Here the volume per atom and band gap of 7 crystals of space group R-3m are shown. Each value was calculated in VASP, with r2SCAN+D3(BJ) as the method.

| crystal | volume per atom (Å³) | band gap (eV) |
|---|---|---|
| InTe | 36.07 | 0.634 |
| InSe | 29.71 | 0.773 |
| InS | 26.48 | 1.204 |
| As4Se3 | 22.83 | 0.000 |
| PtTe | 22.79 | 0.000 |
| TaSe2 | 22.25 | 0.000 |
| BSe | 16.18 | 2.074 |

The band gap does not follow the volume per atom in any clear way for the crystals listed here. The series InS 1.204 eV, InSe 0.773 eV, InTe 0.634 eV shows what happens when one element is moved down its group of the periodic table: the band gap decreases at every step.